Calculated transverse speed of sound, formation energy and shear modulus of crystals of 5 elements

Below are the transverse speed of sound, formation energy and shear modulus of 9 crystals of 5 elements. All values come from calculations with PET-MAD-S 1.6 in UPET.

\begin{tabular}{lrrrr}
\hline
crystal & structure & transverse speed of sound (km/s) & formation energy (eV/atom) & shear modulus (GPa) \\
\hline
CsRbNaScF6 & P4\_2/mmc & 2.40 & -3.6166 & 23 \\
Ba2Cd2BiAsF2 & P4mm & 1.81 & -2.0326 & 22 \\
Al2Ga3InAsN5 & P3 & 3.96 & -0.6918 & 86 \\
Cu2HgSiSe2S2 & Fmm2 & 2.13 & -0.4290 & 26 \\
Al2In6Sb2As5P & Imm2 & 2.24 & -0.3633 & 26 \\
CdAg2SnSe2S2 & P1 & 1.30 & -0.3569 & 9 \\
Al2GaInSb2As2 & Pmm2 & 2.48 & -0.3394 & 30 \\
Ag2HgSnTe2S2 & Fmm2 & 1.42 & -0.2267 & 12 \\
Ga2InB3As2P4 & P1 & 3.77 & -0.0767 & 64 \\
\hline
\end{tabular}

The highest formation energy belongs to Ga2InB3As2P4, at -0.0767 eV/atom. The lowest formation energy belongs to CsRbNaScF6, at -3.6166 eV/atom. Comparing the formation energy with the shear modulus, no clear pattern appears in these data.